We calculated the mean nearest-neighbour distance and minimum direct gap of 8 crystals of four elements with PBEsol, using VASP 6.6.1. The table shows the results. The column for mean atomic mass follows from the formula of each crystal and does not depend on the calculations.

| crystal | structure | mean nearest-neighbour distance (Å) | mean atomic mass (u) | minimum direct gap (eV) |
|---|---|---|---|---|
| Zn2PbTe2Se | Imm2 | 2.634 | 112 | 1.1 |
| GaAgTeS | I2_12_12_1 | 2.446 | 84 | 0.5 |
| ZrGePb2O6 | Amm2 | 1.988 | 67 | 2.4 |
| K4NiPdAs4 | C2/m | 2.735 | 62 | 0.3 |
| Zr3Hf3N4O6 | Cm | 2.070 | 60 | 2.9 |
| RbYMg4As4 | P2/m | 2.714 | 57 | 0.8 |
| ScAlCd4O7 | P6_3/mmc | 2.077 | 49 | 0.5 |
| Sc2GaIn2N5 | C2/m | 2.199 | 46 | 1.5 |

Crystals with a larger mean nearest-neighbour distance mostly have a smaller minimum direct gap. Compared with ScAlCd4O7, Zn2PbTe2Se has a larger mean nearest-neighbour distance (2.634 Å against 2.077 Å) but a larger minimum direct gap (1.1 eV against 0.5 eV), which runs against the trend.

A similar mean nearest-neighbour distance does not mean a similar minimum direct gap here: Zr3Hf3N4O6 and ScAlCd4O7 have 2.070 Å and 2.077 Å, but 2.9 eV and 0.5 eV. K4NiPdAs4 has the largest mean nearest-neighbour distance in the table, 2.735 Å, and ZrGePb2O6 has the smallest, 1.988 Å.

The results say nothing about whether each crystal can be made. Some of them have been described only on paper.